Calculated volume per atom, net spin moment per atom and density for crystals that contain zirconium

This table gives computed volume per atom, net spin moment per atom and density for 15 crystals that contain zirconium. The calculations used PBEsol as implemented in VASP.

```
crystal     structure  volume per atom (Å³)  net moment per atom (μB)  density (g/cm³)
ZrTl2NiTe4      I-42m                28.848                     0.165             7.69
ZrVF6           Fm-3m                16.485                     0.000             3.23
Nd2Zr2O7        Fd-3m                13.531                     0.545             6.50
ZrNiO3            R-3                11.103                     0.000             5.92
KZr2FeO6       P4/mmm                13.444                     0.500             4.61
Zr3V3C4          P3m1                12.896                     0.203             6.11
ZrAlFe4         F-43m                12.775                     0.961             7.40
Zr3Mn8Si         P3m1                13.058                     0.037             7.86
ZrCuMoO6       P4_2nm                11.420                     0.111             5.60
ZrHfNbMoO8         P2                13.446                     0.238             6.04
ZrCrN2           R-3m                10.043                     0.503             7.08
Zr2InFeCo        Cmmm                16.728                     0.254             8.18
ZrCoMoSi2       I-4m2                14.874                     0.195             6.75
ZrTiTa2Co8       P3m1                12.322                     0.252            10.92
Zr3HfCr2N6      P-62m                10.531                     0.189             8.41
```

Averaged over the 3 crystals that contain iron, the net spin moment per atom is 0.572 μB. The other crystals give a mean of 0.203 μB. We find no clear trend between the net spin moment per atom and the density.